For 10 crystals that contain lanthanum we ran r2SCAN calculations in VASP. The table shows the resulting volume per atom and density. The mean atomic mass in the table is not a calculated result. It follows directly from the formula.

```
crystal                     volume per atom (Å³)  mean atomic mass (u)  density (g/cm³)
LaLu5Sc2O12 (Cm)                          13.406                  64.8             8.02
LaCo2C2 (I4/mmm)                          12.100                  56.2             7.71
LaIrSi3 (I4mm)                            18.151                  83.1             7.60
La2InNi2 (P4/mbm)                         22.511                 102.0             7.52
La3Ti2AlO9 (P4/mmm)                       11.767                  45.6             6.43
Ba2LaNbO6 (C2/m)                          16.160                  60.2             6.19
LaYO3 (Pnma)                              15.258                  55.2             6.00
LaNbO4 (I4_1/a)                           14.118                  49.3             5.80
LaAlSe3 (cubic perovskite)                23.778                  80.6             5.63
KLaMgH6 (P3m1)                            11.701                  23.2             3.29
```

On the whole, a higher mean atomic mass goes with a larger volume per atom in this table. Expect some exceptions. Not every pair follows this. For LaLu5Sc2O12 the mean atomic mass is 64.8 u and the volume per atom is 13.406 Å³. For LaYO3 they are 55.2 u and 15.258 Å³. So the higher mean atomic mass here comes with the smaller volume per atom. The volume per atom ranges from 11.701 Å³ for KLaMgH6 up to 23.778 Å³ for LaAlSe3.